### Computed volume per atom, density and formation energy for crystals that contain cadmium

Using TM as implemented in VASP 6.6.1, we computed the volume per atom, density and formation energy of 15 crystals that contain cadmium. The table below summarizes these values. The mean atomic mass listed here is fixed by the formula and is therefore not an outcome of the calculations.

| crystal | structure | volume per atom (Å³) | density (g/cm³) | formation energy (eV/atom) | mean atomic mass (u) |
|---|---|---|---|---|---|
| Zn2CdCo6Si3 | Cmmm | 11.34 | 8.3 | -0.3820 | 57 |
| Zn3CdO4 | P-4m2 | 13.00 | 5.9 | -1.3011 | 47 |
| CdBiO3 | R3 | 14.49 | 8.5 | -1.1485 | 74 |
| Cd7Pd3 | Im-3m | 20.37 | 9.0 | -0.1207 | 111 |
| MnCd2 | P4/mmm | 21.32 | 7.3 | 0.3385 | 93 |
| Y3CdN | Pm-3m | 22.18 | 5.9 | -0.9287 | 79 |
| Zn3CdSe4 | P-4m2 | 23.86 | 5.4 | -0.5776 | 78 |
| AlCd2CuSe4 | I-4 | 24.60 | 5.3 | -0.5258 | 79 |
| AlCdCuHgSe4 | I-4 | 24.73 | 6.0 | -0.4292 | 90 |
| RbCdP | P4/nmm | 26.70 | 4.7 | -0.3576 | 76 |
| CsCdP | P4/nmm | 28.68 | 5.3 | -0.3776 | 92 |
| Cd3PbTe4 | Pm-3m | 28.74 | 7.6 | -0.2759 | 132 |
| HgCdSe2 | P-4m2 | 28.91 | 6.8 | -0.3151 | 118 |
| BeCd5Te4Se2 | P3m1 | 30.24 | 5.7 | -0.3432 | 103 |
| Al2GaCd3Bi3Te3 | Cm | 32.87 | 6.2 | -0.0678 | 123 |

The volume per atom ranges from 11.34 Å³ for Zn2CdCo6Si3 up to 32.87 Å³ for Al2GaCd3Bi3Te3. The mean atomic mass and the volume per atom largely move together, so a higher mean atomic mass mostly comes with a larger volume per atom. An exception is Cd7Pd3: its mean atomic mass is higher than that of RbCdP (111 u against 76 u), yet its volume per atom is smaller (20.37 Å³ against 26.70 Å³). For the 3 crystals that contain zinc, the mean volume per atom comes to 16.07 Å³, against 25.32 Å³ for all others.